## Calculated elastic constant C44, lattice parameter a and elastic constant C11 of crystals of space group I4/m

The following entries cover 7 crystals of space group I4/m. Their elastic constant C44, lattice parameter a and elastic constant C11 are calculated values, obtained with EAM in LAMMPS. The mean atomic mass is not a calculated result but follows directly from the formula.

```
crystal    C44 (GPa)  a (Å)  mean atomic mass (u)  C11 (GPa)
Ni2CuPt12         96   6.07                 168.1      354.7
CoNi2Pt12         98   6.07                 167.8      362.6
TaPt4             55   6.24                 192.3      263.1
Pd4W              59   6.25                 121.9      196.8
Pt4W              53   6.25                 192.8      266.4
Al4Pt             55   6.26                  60.6      194.0
Ag4Mo             50   6.46                 105.5      139.3
```

On the whole, the lattice parameter a is smaller where the elastic constant C44 is higher. One exception is Pd4W: its elastic constant C44 of 59 GPa is higher than the 55 GPa of TaPt4, but its lattice parameter a, 6.25 Å, is larger than that of TaPt4, 6.24 Å.